# The band gap and ionisation energy of films that contain tellurium from calculation

Using SIESTA 5.4.2, I obtained the band gap and ionisation energy of 8 films that contain tellurium at the PW91 level. These calculated values are listed in the table.

| crystal | crystal structure | film | band gap (eV) | ionisation energy (eV) |
|---|---|---|---|---|
| Mg2TeSe(11-20) | – | 9 Å, Se at the surface | 2.711 | 6.0 |
| Mg2TeS(11-20) | – | 9 Å, S at the surface | 2.755 | 6.0 |
| MgTe(11-20) | wurtzite | 16.0 Å | 2.601 | 5.9 |
| Mg2Zn2TeSe3(11-20) | – | 8 Å, Te at the surface | 2.200 | 5.7 |
| MgZnTe2(100) | Pmn2_1 | 8.9 Å | 2.437 | 5.6 |
| ZnCdTe2(11-20) | R3m | 4.5 Å | 2.276 | 5.5 |
| CdHgTeSe(11-20) | R3m | 4.6 Å | 1.810 | 5.4 |
| Zn3TeS2(10-10) | – | 10 Å, Te at the surface | 0.887 | 4.2 |

I find a mean ionisation energy of 5.8 eV for the 5 crystals that contain magnesium, and of 5.0 eV for the rest. On the whole, the band gap rises with the ionisation energy: where the ionisation energy is higher, the band gap is mostly larger too. I find a departure from this tendency in Mg2Zn2TeSe3(11-20) and MgZnTe2(100). The ionisation energy is 5.7 eV for Mg2Zn2TeSe3(11-20) and 5.6 eV for MgZnTe2(100), so it is higher for Mg2Zn2TeSe3(11-20), yet the band gap of Mg2Zn2TeSe3(11-20), 2.200 eV, is smaller than the 2.437 eV of MgZnTe2(100).